### Maximum atomic spin moment and maximum gap near the Fermi level for a set of phosphorus-doped crystals

Listed below are the calculated maximum atomic spin moment and maximum gap near the Fermi level of 8 phosphorus-doped crystals. The calculations were done with r2SCAN+D3(BJ) in the unnamed code. Before these calculations, the structures were relaxed with a different method, r2SCAN.

```json
[
  {"crystal": "TiSiC2", "crystal structure": "Cm", "defect": "P-doped, cell of 40 atoms", "max. spin moment of an atom (μB)": 0.1, "max. gap near the Fermi level (eV)": 0.57},
  {"crystal": "CsBe2BO3F2", "crystal structure": "R32", "defect": "P-doped, cell of 36 atoms", "max. spin moment of an atom (μB)": 0.2, "max. gap near the Fermi level (eV)": 2.60},
  {"crystal": "KBe2BO3F2", "crystal structure": "R32", "defect": "P-doped, cell of 36 atoms", "max. spin moment of an atom (μB)": 0.2, "max. gap near the Fermi level (eV)": 2.92},
  {"crystal": "Hf3Ti3N4O6", "crystal structure": "Amm2", "defect": "P-doped, cell of 48 atoms", "max. spin moment of an atom (μB)": 0.3, "max. gap near the Fermi level (eV)": 0.71},
  {"crystal": "ZnSiO3", "crystal structure": "Imm2", "defect": "P-doped, cell of 50 atoms", "max. spin moment of an atom (μB)": 0.3, "max. gap near the Fermi level (eV)": 1.06},
  {"crystal": "MgZn2Cd2S5", "crystal structure": "R3m", "defect": "P-doped, cell of 40 atoms", "max. spin moment of an atom (μB)": 0.3, "max. gap near the Fermi level (eV)": 1.61},
  {"crystal": "MgSc2GeO6", "crystal structure": "P2_1/c", "defect": "P-doped, cell of 40 atoms", "max. spin moment of an atom (μB)": 0.3, "max. gap near the Fermi level (eV)": 1.90},
  {"crystal": "SrS", "crystal structure": "rock salt", "defect": "P-doped, cell of 54 atoms", "max. spin moment of an atom (μB)": 0.5, "max. gap near the Fermi level (eV)": 2.25}
]
```

Of all entries, P-doped KBe2BO3F2 shows the largest maximum gap near the Fermi level, at 2.92 eV, while P-doped TiSiC2 shows the smallest maximum gap near the Fermi level, at 0.57 eV. The maximum atomic spin moment does not follow the maximum gap near the Fermi level in any obvious way here.